Consider the 7 crystals that contain platinum in the table below, whose densities of states near the Fermi level have been obtained from r2SCAN+SOC calculations run in the unnamed plane-wave code. The calculations were done on structures relaxed beforehand with a separate method, PBE+D3(BJ). The mean atomic mass is fixed by the formula, so it is not among the calculated results.

```
crystal            DOS within 0.2 eV of the Fermi level (states/eV per atom)  mean atomic mass (u)
PtSnSe4 (C2/m)                                                         0.074                104.95
PtSe2 (CdI2 type)                                                      0.183                117.67
TiPtTe2Se2 (P3m1)                                                      0.339                109.35
LiPtSb3 (I4mm)                                                         0.466                113.46
ZnPtSb3 (I4mm)                                                         0.476                125.15
CdPtSb3 (I4mm)                                                         0.481                134.55
HgPtSb3 (I4mm)                                                         0.513                152.19
```

The density of states near the Fermi level and the mean atomic mass tend to rise together: where the density of states near the Fermi level is higher, the mean atomic mass is usually higher too. One exception is TiPtTe2Se2 compared with PtSe2. Its density of states near the Fermi level of 0.339 states/eV per atom exceeds the 0.183 states/eV per atom of PtSe2, while its mean atomic mass of 109.35 u is lower than the 117.67 u of PtSe2.